The table lists minimum direct gap, mean nearest-neighbour distance and ionisation energy for 8 films with (010) faces. All values were calculated with PBE in VASP.

| crystal | crystal structure | film | minimum direct gap (eV) | mean nearest-neighbour distance (Å) | ionisation energy (eV) |
|---|---|---|---|---|---|
| ScAlN2(010) | Cm | 10.1 Å | 2.496 | 1.9122 | 4.47 |
| BaSnS2(010) | P2_1/c | 6.2 Å | 1.998 | 2.7037 | 3.94 |
| ZnCdHg2S4(010) | Cm | 4.1 Å | 1.696 | 2.3884 | 5.83 |
| MgZn2O3(010) | Imm2 | 14.7 Å | 1.599 | 1.9619 | 6.12 |
| LiSbSe2(010) | Cm | 5.7 Å | 0.780 | 2.5756 | 5.06 |
| GaAlSb2(010) | Pmc2_1 | 15.2 Å | 0.658 | 2.6728 | 4.61 |
| In3SbAsP(010) | Imm2 | 8.9 Å | 0.574 | 2.6509 | 4.70 |
| Sc5InN6(010) | Cmmm | 13.7 Å | 0.366 | 2.2176 | 3.91 |

Of the crystals in the table, MgZn2O3(010) has the highest ionisation energy, at 6.12 eV. The lowest ionisation energy belongs to Sc5InN6(010), at 3.91 eV. Sorting the table by the mean nearest-neighbour distance does not bring the ionisation energies into any clear order.